# A table of distance to the site's neighbours, maximum atomic spin moment and change in volume per atom for point defects in crystals that contain oxygen

Here are the distance to the site's neighbours, maximum atomic spin moment and change in volume per atom I calculated for 10 point defects in crystals that contain oxygen, using PBEsol as implemented in VASP.

\begin{tabular}{lrrrrr}
\hline
crystal & crystal structure & defect & mean distance to neighbours (Å) & max. spin moment of an atom (μB) & change in volume (\%) \\
\hline
BaSrTi2O6 & P4mm & 8.33\% N & 1.9348 & 0.406 & 0.6 \\
MgCd3O4 & Amm2 & Ag-doped, cell of 32 atoms & 2.2202 & 0.303 & 0.6 \\
IrO2 & P4\_2/mnm & Re-doped, cell of 24 atoms & 1.9558 & 0.320 & 0.5 \\
LiVPO5 & Pnma & Zn-doped, cell of 32 atoms & 2.0964 & 1.232 & 0.5 \\
SrCu2O2 & I4\_1/amd & 25\% Co & 1.7798 & 1.771 & 0.5 \\
SrRuO3 & I4/mcm & 4.17\% N & 1.7868 & 1.199 & 0.0 \\
MgNi4O8 & R-3m & 3.12\% N & 1.8625 & 1.334 & -0.2 \\
Fe3O4 & Fd-3m & Co-doped, cell of 28 atoms & 1.8479 & 3.417 & -0.8 \\
NaNiO2 & C2/m & 25\% N & 1.9136 & 0.717 & -1.7 \\
Na4FeO4 & P-1 & 12.5\% Mg & 2.0864 & 3.733 & -2.1 \\
\hline
\end{tabular}

The maximum atomic spin moment ranges from 0.303 μB for Ag-doped MgCd3O4 up to 3.733 μB for Na4FeO4 with 12.5% Mg. The change in volume per atom tends to move opposite to the maximum atomic spin moment, in the sense that crystals whose maximum atomic spin moment is larger mostly have a smaller change in volume per atom. Not every pair fits, though. SrCu2O2 with 25% Co has a maximum atomic spin moment of 1.771 μB and NaNiO2 with 25% N one of 0.717 μB, so SrCu2O2 with 25% Co is the one with the larger maximum atomic spin moment, and still its change in volume per atom of 0.5 % is larger than the −1.7 % of NaNiO2 with 25% N.